For 17 crystals that contain platinum, Fermi velocity, degree of spin polarisation near the Fermi level and maximum atomic spin moment were calculated with VASP 6.6.1 at the r2SCAN+rVV10 level, and the results are collected below. The crystal structures used here had been relaxed beforehand with PBEsol.

```
crystal      structure  mean Fermi velocity (×10⁵ m/s)  degree of spin polarisation (%)  max. spin moment of an atom (μB)
MnAgPtGe         F-43m                             7.1                              2.1                              4.08
MnAgPtSn         F-43m                             7.5                              9.2                              4.09
MnGaAgPt         F-43m                             8.6                             15.1                              4.02
MnAgPtPb         F-43m                             7.6                             15.3                              4.20
MnAlAgPt         F-43m                             8.6                             17.3                              4.00
FePt3       Cu3Au type                             4.3                             23.9                              3.48
CoPtRhRu          P4mm                             4.0                             25.3                              1.90
Fe2NiPt           Cmmm                             4.9                             51.7                              3.02
Fe2PdPt         I4/mmm                             4.8                             51.7                              3.19
Fe2PdPt           Pmmm                             4.9                             53.1                              3.19
NiPdPt            P3m1                             4.7                             57.5                              1.09
AlCo2Pt           Pmmm                             2.8                             61.1                              1.60
Co2NiPt           Cmmm                             4.1                             61.8                              2.00
FeNiPdPt          P2/m                             3.5                             62.5                              3.31
CoNi2Pt           Pmmm                             3.2                             66.8                              2.02
Fe2CoPt           Pmmm                             3.5                             67.3                              3.03
CoCuPt    half-Heusler                             2.8                             74.1                              2.22
```

At 4.20 μB, the maximum atomic spin moment of MnAgPtPb is the largest in the set, while NiPdPt comes lowest with 1.09 μB. As a rule, a higher Fermi velocity goes along with a larger maximum atomic spin moment in this table. The trend does not hold for NiPdPt and CoCuPt. Although NiPdPt has the higher Fermi velocity (4.7 ×10⁵ m/s against 2.8 ×10⁵ m/s), its maximum atomic spin moment is smaller: 1.09 μB against 2.22 μB. Another exception concerns Fe2NiPt and FeNiPdPt. With 4.9 ×10⁵ m/s against 3.5 ×10⁵ m/s, Fe2NiPt has the higher Fermi velocity of the two, but its maximum atomic spin moment (3.02 μB) is smaller than that of FeNiPdPt (3.31 μB). Going down the group in MnAgPtGe 4.08 μB, MnAgPtSn 4.09 μB, MnAgPtPb 4.20 μB, the maximum atomic spin moment increases every time.